The table below lists the elastic constant C11, elastic constant C12 and mean nearest-neighbour distance of 19 crystals of space group R-3m, calculated with PET-MAD-S 1.6 in UPET 0.3.1. It should be added that the mean atomic mass follows from the formula alone and is not an outcome of the calculations.

| crystal | mean atomic mass (u) | C11 (GPa) | C12 (GPa) | mean nearest-neighbour distance (Å) |
|---|---|---|---|---|
| RbTe2Se6 | 90.50 | 29.42 | 19.2 | 2.73 |
| Ge2Sn2Se3S | 81.46 | 93.15 | 28.9 | 2.87 |
| LiSn2As2 | 78.84 | 91.37 | 29.3 | 2.72 |
| Mg4AlIn3 | 58.58 | 71.73 | 34.9 | 3.04 |
| ZnPbTe2 | 131.94 | 67.01 | 39.2 | 2.99 |
| AlCuTe2 | 86.43 | 102.86 | 43.4 | 2.82 |
| KLuF4 | 48.34 | 111.35 | 53.5 | 2.26 |
| ZnPb3Se4 | 125.36 | 55.80 | 61.4 | 2.95 |
| CuScO2 | 35.12 | 215.01 | 67.2 | 1.90 |
| La2PN | 80.70 | 148.16 | 67.2 | 2.74 |
| SrCdF4 | 46.00 | 126.15 | 72.6 | 2.35 |
| Ag4AsF | 87.57 | 106.79 | 83.1 | 2.47 |
| CuAu6 | 177.91 | 158.96 | 109.0 | 2.80 |
| TiCu | 55.71 | 174.22 | 123.5 | 2.70 |
| W2Mo5 | 121.06 | 328.12 | 125.6 | 2.73 |
| Si3Ge3N8 | 29.59 | 614.37 | 142.1 | 1.83 |
| Al2In5N7 | 51.87 | 368.57 | 149.5 | 2.23 |
| Hf5SiN8 | 73.76 | 399.45 | 153.5 | 2.04 |
| TaNb6N7 | 59.75 | 347.92 | 169.3 | 2.19 |

Of all entries, TaNb6N7 has the highest elastic constant C12 and RbTe2Se6 the lowest elastic constant C12, at 169.3 GPa and 19.2 GPa respectively. On the whole, a higher elastic constant C11 is accompanied by a higher elastic constant C12. Ge2Sn2Se3S and ZnPb3Se4 go against this tendency. Ge2Sn2Se3S has the higher elastic constant C11 of the two (93.15 GPa against 55.80 GPa). Yet its elastic constant C12 is lower: 28.9 GPa against 61.4 GPa.